## A look at the mean nearest-neighbour distance and surface energy of films that contain scandium

What follows is a table of mean nearest-neighbour distance and surface energy for 8 films that contain scandium, all of it calculated with SevenNet-l3i5 in SevenNet.

| crystal | crystal structure | film | mean nearest-neighbour distance (Å) | surface energy (J/m²) |
|---|---|---|---|---|
| ScN(110) | rock salt | 9.6 Å | 2.13 | 2.49 |
| ScNbC2(10-10) | R-3m | 3.7 Å | 2.15 | 2.40 |
| Sc4AlGaN6(010) | C2/m | 4.6 Å | 2.10 | 2.40 |
| ScInN2(010) | C2/m | 6.5 Å | 2.14 | 1.64 |
| ScHf5(10-10) | P-62m | 14.3 Å | 3.12 | 1.46 |
| ScTaFeCo(110) | P4mm | 8.7 Å | 2.48 | 1.40 |
| MgSc2Al(110) | Heusler | 4.9 Å | 2.96 | 0.85 |
| Sc2GeTe3Se(100) | Imm2 | 8.7 Å | 2.72 | 0.19 |

The mean nearest-neighbour distance and the surface energy largely move against each other: the larger the one, the lower the other, as a rule. The tendency does not hold for ScHf5(10-10) compared with Sc2GeTe3Se(100). Although the mean nearest-neighbour distance of ScHf5(10-10) is larger (3.12 Å against 2.72 Å), its surface energy, 1.46 J/m², is higher than the 0.19 J/m² of Sc2GeTe3Se(100). Of all the crystals in the table, ScHf5(10-10) has the largest mean nearest-neighbour distance, 3.12 Å. The smallest mean nearest-neighbour distance, 2.10 Å, belongs to Sc4AlGaN6(010).